This entry collects calculated values of the density of states near the Fermi level, outward shift of the neighbours and defect formation energy for 11 carbon vacancies. All calculations were carried out in VASP at the r2SCAN level.

| crystal | crystal structure | defect | DOS within 0.4 eV of the Fermi level (states/eV per atom) | mean outward shift of neighbours (Å) | defect formation energy (eV) |
|---|---|---|---|---|---|
| TiMoC2 | R-3m | C vacancy, cell of 27 atoms | 0.36 | 0.122 | -0.1 |
| ZrNbCN | P4/mmm | C vacancy, cell of 31 atoms | 0.36 | 0.114 | 0.5 |
| TiTa2C3 | Immm | C vacancy (site 2 of 2), cell of 29 atoms | 0.29 | 0.095 | 0.8 |
| NbMoC2 | Pmm2 | C vacancy (next to 4 Mo and 2 Nb), cell of 31 atoms | 0.51 | 0.050 | 1.1 |
| Al3InC3 | P-6m2 | C vacancy (5-fold site), cell of 27 atoms | 0.17 | 0.113 | 1.2 |
| ZrTi2C3 | P-3m1 | C vacancy (next to 6 Ti), cell of 23 atoms | 0.23 | 0.085 | 1.2 |
| ZrTa2C3 | P-3m1 | C vacancy (site 3 of 4), cell of 35 atoms | 0.29 | 0.085 | 1.3 |
| Zr2TaC3 | P-3m1 | C vacancy (next to 3 Ta and 3 Zr), cell of 23 atoms | 0.24 | 0.075 | 1.4 |
| Zr3TiC4 | Pm-3m | C vacancy (next to 6 Zr), cell of 31 atoms | 0.18 | 0.065 | 1.5 |
| Si2GeSnC2 | Cm | C vacancy (next to 3 Si and 1 Sn), cell of 35 atoms | 0.14 | -0.075 | 1.7 |
| TaW2C3 | P-6m2 | C vacancy (next to 6 W), cell of 23 atoms | 0.31 | 0.026 | 2.1 |

The largest outward shift of the neighbours in the table belongs to the C vacancy in TiMoC2 (0.122 Å), the smallest to the C vacancy in Si2GeSnC2 (-0.075 Å). In general, a larger outward shift of the neighbours goes together with a lower defect formation energy in this set, although the relation is not strict. An exception is the C vacancy in ZrTa2C3 compared with the C vacancy in NbMoC2: its outward shift of the neighbours is larger, 0.085 Å against 0.050 Å, yet its defect formation energy, 1.3 eV, is higher than the 1.1 eV of the C vacancy in NbMoC2. The energies listed apply to neutral defects, where atoms are exchanged with the pure elements.